### A table of point defects in crystals that contain silicon with their substitution energy, change in volume per atom and distance to the site's neighbours

The following table gives the calculated substitution energy, change in volume per atom and distance to the site's neighbours for each of 10 point defects in crystals that contain silicon. All values were obtained with MACE-MPA-0 in MACE 0.3.16.

| crystal | crystal structure | defect | substitution energy (eV) | change in volume (%) | mean distance to neighbours (Å) |
|---|---|---|---|---|---|
| Li2TiSiO5 | P4/nmm | Bi-doped, cell of 36 atoms | 7.15 | 5.077 | 2.0923 |
| TiSiO4 | P321 | Ga-doped, cell of 36 atoms | 4.40 | 4.525 | 1.8345 |
| SiGe5N8 | I-4 | Sb-doped, cell of 28 atoms | 2.14 | 3.129 | 2.0160 |
| HfPdSi | Pnma | Sn-doped, cell of 24 atoms | 1.46 | 2.476 | 2.7944 |
| SiB3 | Imma | Bi-doped, cell of 64 atoms | 1.65 | 1.636 | 2.1799 |
| Si3Ge2 | R3m | Al-doped, cell of 40 atoms | 0.18 | 0.605 | 2.4515 |
| LuScSi2O7 | C2 | N-doped, cell of 33 atoms | 4.90 | 0.571 | 1.6816 |
| Si3GeSn2C4 | P3m1 | N-doped, cell of 40 atoms | -0.43 | 0.188 | 2.1533 |
| Cu2HgSiS4 | Pmn2_1 | In-doped, cell of 32 atoms | -0.54 | -0.171 | 2.5774 |
| Si3Ge | Imm2 | C-doped, cell of 32 atoms | 1.71 | -3.550 | 2.0630 |

A general tendency may be observed here: the higher the substitution energy, the smaller, as a rule, the distance to the site's neighbours. One exception is Bi-doped Li2TiSiO5. Its substitution energy of 7.15 eV exceeds the 4.40 eV of Ga-doped TiSiO4, while its distance to the site's neighbours, at 2.0923 Å, is larger than that of Ga-doped TiSiO4, at 1.8345 Å.

The energies quoted are those of neutral defects, for atoms exchanged with the pure elements.